# A comparison of electron affinity, ionisation energy and band gap across films that contain zinc

Here we consider 13 films that contain zinc and report their electron affinity, ionisation energy and band gap, which were calculated at the LDA level with CP2K 2026.2.

<table>
<tr><th>crystal</th><th>crystal structure</th><th>film</th><th>electron affinity (eV)</th><th>ionisation energy (eV)</th><th>band gap (eV)</th></tr>
<tr><td>MgZnCdO3(001)</td><td>–</td><td>9 Å, Cd at the surface</td><td>4.7</td><td>4.8</td><td>0.146</td></tr>
<tr><td>Zn5Cd3Hg2O10(11-20)</td><td>–</td><td>8 Å, Hg at the surface</td><td>5.4</td><td>6.4</td><td>1.027</td></tr>
<tr><td>Mg2Zn5Cd3O10(11-20)</td><td>–</td><td>8 Å, Mg at the surface</td><td>4.7</td><td>5.8</td><td>1.079</td></tr>
<tr><td>ZnO(110)</td><td>zinc blende</td><td>8.0 Å</td><td>5.0</td><td>6.3</td><td>1.245</td></tr>
<tr><td>MgZn2CdO4(11-20)</td><td>P3m1</td><td>6.5 Å</td><td>4.7</td><td>6.2</td><td>1.431</td></tr>
<tr><td>Zn7Al7Sb2P5S7(11-20)</td><td>–</td><td>13 Å, Sb at the surface</td><td>4.1</td><td>5.6</td><td>1.527</td></tr>
<tr><td>ZnSe(10-10)</td><td>wurtzite</td><td>13.8 Å</td><td>4.1</td><td>5.6</td><td>1.579</td></tr>
<tr><td>Zn2TeSe(11-20)</td><td>P3m1</td><td>6.2 Å</td><td>3.6</td><td>5.7</td><td>2.097</td></tr>
<tr><td>Zn2SeS(11-20)</td><td>R3m</td><td>7.8 Å</td><td>3.7</td><td>5.9</td><td>2.177</td></tr>
<tr><td>CdZnS2(11-20)</td><td>P3m1</td><td>5.9 Å</td><td>4.0</td><td>6.2</td><td>2.223</td></tr>
<tr><td>ZnS(10-10)</td><td>wurtzite</td><td>9.8 Å</td><td>3.7</td><td>5.9</td><td>2.259</td></tr>
<tr><td>MgZnSeS(11-20)</td><td>P3m1</td><td>6.1 Å</td><td>3.5</td><td>6.1</td><td>2.607</td></tr>
<tr><td>MgZnGe3O8(100)</td><td>–</td><td>10 Å, Zn at the surface</td><td>4.0</td><td>7.2</td><td>3.196</td></tr>
</table>

Among these crystals, Zn5Cd3Hg2O10(11-20) has the largest electron affinity, at 5.4 eV, while MgZnSeS(11-20) has the smallest, at 3.5 eV. Crystals with a larger electron affinity tend to have a smaller band gap. Not every pair follows this pattern. Although MgZnGe3O8(100) has a larger electron affinity than Zn2TeSe(11-20), 4.0 eV versus 3.6 eV, its band gap of 3.196 eV is larger than that of Zn2TeSe(11-20), which is 2.097 eV. Likewise, ZnO(110) has a larger electron affinity than MgZnCdO3(001) (5.0 eV and 4.7 eV, respectively), but the band gap of ZnO(110) is larger: 1.245 eV, compared with 0.146 eV for MgZnCdO3(001). If we separate the 6 crystals that contain oxygen from the rest, their mean electron affinity is 4.8 eV, against 3.8 eV for the others.